The following table holds results for 6 crystals that contain nitrogen, namely their shear modulus, electronic permittivity, static permittivity and effective hole mass. These were computed with r2SCAN+D3(BJ) in the unnamed code.

```
crystal     structure  shear modulus (GPa)  electronic relative permittivity  static relative permittivity  hole mass (mₑ)
Au2C2SN2O          Pm                  5.0                             4.477                             5            0.92
AlN          wurtzite                133.1                             4.186                             8            0.68
AlGaInN3           Cc                 96.8                             5.455                            10            0.51
YScGaN3          P3m1                 87.8                             8.470                            47            0.68
YScAlN3          P3m1                127.0                             8.084                            37            0.43
Sc3Ga2InN6         R3                 58.3                             6.165                            12            2.16
```

Looking at the shear modulus column, AlN comes out on top with 133.1 GPa and Au2C2SN2O at the bottom with 5.0 GPa. The effective hole mass mostly runs against the shear modulus, so that a higher shear modulus tends to come with a smaller effective hole mass. One exception is AlN compared with AlGaInN3: its shear modulus is higher, 133.1 GPa against 96.8 GPa, but its effective hole mass of 0.68 mₑ is larger than the 0.51 mₑ of AlGaInN3. Taken together, the 3 crystals in the table that contain aluminium have a mean shear modulus of 119.0 GPa. For the other crystals, the mean is 50.4 GPa.